Crystals that contain zinc: mean nearest-neighbour distance and formation energy

The table below lists the mean nearest-neighbour distance and formation energy of 14 crystals that contain zinc, calculated with PET-OMat-S+D3(BJ) in UPET 0.3.1. Unlike the other columns, the mean atomic mass followed directly from the formula.

| crystal | structure | mean nearest-neighbour distance (Å) | mean atomic mass (u) | formation energy (eV/atom) |
|---|---|---|---|---|
| Cu2ZnSnS4 | Pmn2_1 | 2.300 | 54.9 | −0.5205 |
| ZnCdCl4 | P2/m | 2.509 | 53.3 | −1.3311 |
| Zn5Te4Se | Imm2 | 2.564 | 91.6 | −0.4333 |
| HgZnTe2 | P-4m2 | 2.697 | 130.3 | −0.2248 |
| Zn5Te4Se | I-4 | 2.550 | 91.6 | −0.4349 |
| Zn2TeSe | P-4m2 | 2.516 | 84.3 | −0.5014 |
| Zn2PI | P3m1 | 2.406 | 72.2 | −0.3408 |
| MgZnCd2S4 | P3m1 | 2.424 | 55.3 | −0.9157 |
| ZnSe | P4/nmm | 2.520 | 72.2 | −0.4997 |
| Zn2CdTe3 | P3m1 | 2.665 | 104.3 | −0.3604 |
| MgZnTe2 | P3m1 | 2.677 | 86.2 | −0.5765 |
| ZnPbTe2 | P-6m2 | 2.791 | 131.9 | −0.1136 |
| Zn2TeSe | P3m1 | 2.502 | 84.3 | −0.4925 |
| MnZnTe2 | Cm | 2.655 | 93.9 | −0.2170 |

In most cases, the crystals with the higher mean atomic mass also showed the higher formation energy. An exception to this was found in MgZnTe2 compared with Zn2PI: 86.2 u against 72.2 u for the mean atomic mass, which is higher for MgZnTe2, but −0.5765 eV/atom against −0.3408 eV/atom for the formation energy, which is lower for MgZnTe2. The highest formation energy in the table was found for ZnPbTe2, at −0.1136 eV/atom. The lowest formation energy was that of ZnCdCl4, at −1.3311 eV/atom.